Computed density, volume per atom and band gap for crystals of space group Cc

The table lists the density, volume per atom and band gap of 11 crystals of space group Cc, calculated with PBE in GPAW.

```
crystal    density (g/cm³)  volume per atom (Å³)  band gap (eV)
Li2GeS3                2.4                 20.89          2.373
AlGaS3                 2.8                 22.70          2.085
Li2GeSe2S              3.3                 23.02          1.685
SiC3                   3.6                  7.49          1.325
GeSe4C                 4.1                 27.17          1.197
SiGe3                  4.9                 21.05          0.000
GaIn2As3               5.3                 27.49          0.000
Cu2SnO3                5.6                 14.52          0.243
Nb4AsP3                6.8                 16.39          0.000
ZnPdIr2B2             12.8                 12.53          0.000
CuPdIr2B2             13.0                 12.25          0.000
```

The density ranges from 2.4 g/cm³ for Li2GeS3 to 13.0 g/cm³ for CuPdIr2B2. A higher density is, for most entries, accompanied by a smaller band gap. Cu2SnO3 and SiGe3 run counter to this tendency. With 5.6 g/cm³, Cu2SnO3 has a higher density than SiGe3 with 4.9 g/cm³, but a larger band gap: 0.243 eV compared with 0.000 eV. Compared with measurement, band gaps from PBE are usually too small.